### Crystals that contain tin: calculated effective hole mass and band gap

The table below lists the effective hole mass and band gap of 10 crystals that contain tin. All values were calculated with LAK in VASP.

| crystal | structure | hole mass (mₑ) | band gap (eV) |
|---|---|---|---|
| Si2Ge3Sn | Cm | 0.11 | 0.5 |
| Si3Ge5Sn2 | I-4m2 | 0.10 | 0.5 |
| Si2Ge3Sn | Cc | 0.13 | 0.9 |
| CsSnBr3 | cubic perovskite | 0.09 | 1.0 |
| ZnSn2O3 | C2/m | 1.05 | 1.6 |
| GeSnO4 | P-42_1m | 1.51 | 1.9 |
| TaSn2BiO6 | R-3 | 0.60 | 2.3 |
| KYSn2O6 | Amm2 | 1.65 | 2.5 |
| ZrGe2SnO6 | R3m | 2.17 | 2.7 |
| HfSi2SnO8 | I-4m2 | 2.23 | 3.9 |

A tendency was apparent for the effective hole mass to be larger in crystals whose band gap was larger. An exception to this tendency was CsSnBr3: its band gap was larger than that of Si2Ge3Sn (Cm) (1.0 eV against 0.5 eV), yet its effective hole mass was smaller (0.09 mₑ against 0.11 mₑ). Among the crystals in the table, 6 contain oxygen. Their mean band gap was 2.5 eV, while that of the others was 0.7 eV.